**Crystals of three elements: density, minimum direct gap and volume per atom**

Listed: density, minimum direct gap and volume per atom of 12 crystals of three elements, computed with revTPSS in VASP. Mean atomic masses are taken from the formulas, not from the calculations.

```
crystal                     density (g/cm³)  minimum direct gap (eV)  volume per atom (Å³)  mean atomic mass (u)
Cs2HfI6 (Fm-3m)                         4.8                    2.293                 46.08                133.97
CsCaBr3 (cubic perovskite)              3.6                    5.071                 37.68                 82.54
Ca3BiN (Pm-3m)                          4.8                    0.374                 23.58                 68.64
Hf3SnO8 (P-43m)                         9.8                    3.886                 11.06                 65.18
LiAgSe (P4/nmm)                         6.1                    0.860                 17.50                 64.59
HfWO5 (I4mm)                            5.4                    1.591                 19.47                 63.19
TaCu3S4 (P-43m)                         5.0                    2.377                 20.59                 62.48
Hf3GeO8 (P-43m)                         9.6                    4.482                 10.59                 61.34
HfGeO4 (R-3m)                           8.7                    2.142                 10.03                 52.52
SrZrN2 (R-3m)                           5.9                    0.736                 14.61                 51.71
AlAgS2 (I-42d)                          3.9                    2.077                 21.24                 49.74
HfSi5N8 (R-3m)                          5.5                    1.866                  9.21                 30.78
```

At 9.8 g/cm³, the density of Hf3SnO8 is the highest in the table. The lowest is that of CsCaBr3, at 3.6 g/cm³. A larger volume per atom mostly goes with a lower density here. The trend is not followed by Hf3SnO8 and HfSi5N8. The volume per atom of Hf3SnO8 is larger (11.06 Å³, against 9.21 Å³ for HfSi5N8), while the density of Hf3SnO8, at 9.8 g/cm³, is higher than the 5.5 g/cm³ of HfSi5N8. The higher density of Hf3SnO8 despite its larger volume per atom is due to the mean atomic mass, 65.18 u against 30.78 u for HfSi5N8. Since density is mean atomic mass over volume per atom, the heavier atoms account for the difference. Averaged over the 4 crystals that contain oxygen, the density is 8.4 g/cm³. Over the remaining crystals it is 5.0 g/cm³.